# Computed distance to the site's neighbours and substitution energy of selected yttrium-doped crystals

Listed below are the distance to the site's neighbours and substitution energy of 16 yttrium-doped crystals. All values were calculated at the r2SCAN level, with VASP 6.6.1 used throughout.

```json
[
  {"crystal": "LaAu", "crystal structure": "Cmcm", "defect": "Y-doped, cell of 24 atoms", "mean distance to neighbours (Å)": 3.12, "substitution energy (eV)": 0.0},
  {"crystal": "LuH2", "crystal structure": "fluorite", "defect": "Y-doped, cell of 24 atoms", "mean distance to neighbours (Å)": 2.22, "substitution energy (eV)": -0.1},
  {"crystal": "NbW2", "crystal structure": "cubic Laves", "defect": "Y-doped, cell of 24 atoms", "mean distance to neighbours (Å)": 3.18, "substitution energy (eV)": 0.0},
  {"crystal": "Ta", "crystal structure": "bcc", "defect": "Y-doped, cell of 32 atoms", "mean distance to neighbours (Å)": 2.97, "substitution energy (eV)": 2.0},
  {"crystal": "LaSn3", "crystal structure": "Cu3Au type", "defect": "Y-doped, cell of 32 atoms", "mean distance to neighbours (Å)": 3.34, "substitution energy (eV)": 0.6},
  {"crystal": "ZrCr2", "crystal structure": "cubic Laves", "defect": "Y-doped, cell of 24 atoms", "mean distance to neighbours (Å)": 3.01, "substitution energy (eV)": 1.7},
  {"crystal": "Mg2C3", "crystal structure": "Pnnm", "defect": "Y-doped, cell of 40 atoms", "mean distance to neighbours (Å)": 2.42, "substitution energy (eV)": 0.1},
  {"crystal": "SrC2", "crystal structure": "I4/mmm", "defect": "Y-doped, cell of 24 atoms", "mean distance to neighbours (Å)": 2.75, "substitution energy (eV)": -0.2},
  {"crystal": "La2O3", "crystal structure": "P-3m1", "defect": "Y-doped, cell of 30 atoms", "mean distance to neighbours (Å)": 2.43, "substitution energy (eV)": -0.1},
  {"crystal": "CaRuO3", "crystal structure": "P6_322", "defect": "Y-doped, cell of 30 atoms", "mean distance to neighbours (Å)": 2.29, "substitution energy (eV)": -2.1},
  {"crystal": "SrPt2", "crystal structure": "cubic Laves", "defect": "Y-doped, cell of 24 atoms", "mean distance to neighbours (Å)": 3.23, "substitution energy (eV)": -0.5},
  {"crystal": "Cu2ZnSnS4", "crystal structure": "I-42m", "defect": "Y-doped, cell of 32 atoms", "mean distance to neighbours (Å)": 2.58, "substitution energy (eV)": -3.3},
  {"crystal": "CaH2", "crystal structure": "Pnma", "defect": "Y-doped, cell of 24 atoms", "mean distance to neighbours (Å)": 2.29, "substitution energy (eV)": 0.7},
  {"crystal": "SrAg2Si2", "crystal structure": "I4/mmm", "defect": "Y-doped, cell of 25 atoms", "mean distance to neighbours (Å)": 3.32, "substitution energy (eV)": -0.5},
  {"crystal": "LiZrAlPd", "crystal structure": "F-43m", "defect": "Y-doped, cell of 32 atoms", "mean distance to neighbours (Å)": 2.82, "substitution energy (eV)": 0.4},
  {"crystal": "ScNi2", "crystal structure": "cubic Laves", "defect": "Y-doped, cell of 24 atoms", "mean distance to neighbours (Å)": 2.93, "substitution energy (eV)": 0.4}
]
```

Within this table, the substitution energy shows no recognisable trend with the distance to the site's neighbours. Averaged over the 3 crystals that contain strontium, the distance to the site's neighbours is 3.10 Å. For the remaining crystals, the average is 2.74 Å.

Neutral defects are considered, with energies referred to exchange of atoms with the pure elements.